The table lists the change in volume per atom and distance to the site's neighbours of 16 point defects in crystals that contain iridium, calculated with CHGNet 0.3.0 in the chgnet package.

| crystal | crystal structure | defect | change in volume (%) | mean distance to neighbours (Å) |
|---|---|---|---|---|
| Cr3Ir | Pm-3n | 25% Co | -2.53 | 2.5178 |
| ZnIr2Si2 | P-3m1 | 16.7% Ge | 1.26 | 2.5664 |
| PdIr2W | P-6m2 | Pt-doped, +0.75% biaxial strain in the (0001) plane, cell of 36 atoms | 0.11 | 2.7857 |
| GaIr | CsCl type | Cu-doped, cell of 32 atoms | -0.06 | 2.6689 |
| Co5Ir5Ru2 | P3m1 | 16.7% Pt | 0.35 | 2.6509 |
| Ir2P | antifluorite | Mn-doped, cell of 24 atoms | -0.59 | 2.3753 |
| IrWO4 | Cmmm | Cr-doped, cell of 24 atoms | -1.80 | 2.0324 |
| Ir4SiGe3 | R3 | Ni-doped, cell of 32 atoms | 2.37 | 2.7830 |
| PtIr | R-3m | Ag-doped, cell of 32 atoms | 0.37 | 2.8171 |
| NiIrAs | P4/nmm | 12.5% Cu | 2.81 | 2.6019 |
| Ir | hcp | 6.25% Mn | -1.37 | 2.6877 |
| TiIrO4 | Cmmm | Cl-doped, cell of 24 atoms | 3.24 | 2.3415 |
| Co3Ir | Cmmm | 4.17% Zn | 0.69 | 2.6083 |
| CoIrRu2 | P3m1 | 5.56% Au | 0.73 | 2.7507 |
| IrO2 | Pa-3 | In-doped, cell of 24 atoms | 2.50 | 2.1739 |
| Al4Co2CuIr | R-3m | Au-doped, cell of 32 atoms | 1.70 | 2.6103 |

The distance to the site's neighbours is largest for Ag-doped PtIr and smallest for Cr-doped IrWO4. The data give no clear sign that the distance to the site's neighbours depends on the change in volume per atom. A mean distance to the site's neighbours of 2.1826 Å is found for the 3 crystals that contain oxygen, while the other crystals average 2.6480 Å.